### Calculated effective electron mass and band gap across crystals of three elements

For 8 crystals of three elements, we calculated effective electron mass and band gap with rSCAN as implemented in VASP, and the results are collected below. The crystal structures had been relaxed beforehand, using PBEsol.

| crystal | structure | electron mass (mₑ) | band gap (eV) |
|---|---|---|---|
| NaCrO2 | C2/m | 1.16 | 2.58 |
| ZrHf3O8 | Pmm2 | 1.05 | 5.04 |
| Sc2SO2 | P6_3/mmc | 0.79 | 2.39 |
| SnSiO4 | C2 | 0.62 | 3.56 |
| Sc3C2Cl | P-3m1 | 0.41 | 0.70 |
| LiSbS2 | P-3m1 | 0.31 | 1.28 |
| Cu2ICl | P3m1 | 0.25 | 0.92 |
| Y2In3N5 | I4/mmm | 0.16 | 0.94 |

There is a clear tendency in the table for a larger band gap to come with a larger effective electron mass. Look at Y2In3N5 and Sc3C2Cl to see that the rule is not strict: Y2In3N5 has a larger band gap (0.94 eV against 0.70 eV), but a smaller effective electron mass (0.16 mₑ against 0.41 mₑ).